## Calculated formation energy, volume per atom and density of crystals that contain nickel

Below are 14 crystals that contain nickel. For each one, VASP 6.6.1 calculations at the PBE level give the formation energy, volume per atom and density shown.

```
crystal              formation energy (eV/atom)  volume per atom (Å³)  density (g/cm³)
SrNi2Sb2 (P-4m2)                          -0.17                 22.37              6.7
CoNi2Sn6 (P-3m1)                          -0.14                 20.54              8.0
BaNi2As2 (C2/m)                           -0.66                 20.51              6.6
NiCu2Ag3Sn2 (Pm)                           0.05                 16.75              9.3
Ti4Ni3PtSi4 (P-43m)                       -0.79                 15.14              6.2
AlNi2Sb (P4mm)                            -0.21                 15.01              7.4
NiPdRuSi6 (I4mm)                          -0.31                 14.90              5.4
NiCuPdSn (Pmn2_1)                         -0.21                 14.68              9.8
NiRu2Si6 (P-3m1)                          -0.31                 14.59              5.4
NiGe (Pnma)                               -0.31                 13.74              7.9
ZnNi3Pt2 (C2/m)                           -0.18                 13.00             13.4
CoNi3Si4 (Pm)                             -0.52                 12.10              6.0
NiSi (P2_13)                              -0.41                 11.53              6.2
Ni3C (R-3c)                                0.03                  9.91              7.9
```

SrNi2Sb2 has the largest volume per atom in the table, 22.37 Å³, and Ni3C has the smallest, 9.91 Å³. The volume per atom goes up and down with no clear dependence on the formation energy.

Volumes from PBE tend to come out a little too large, which makes the densities a little too low.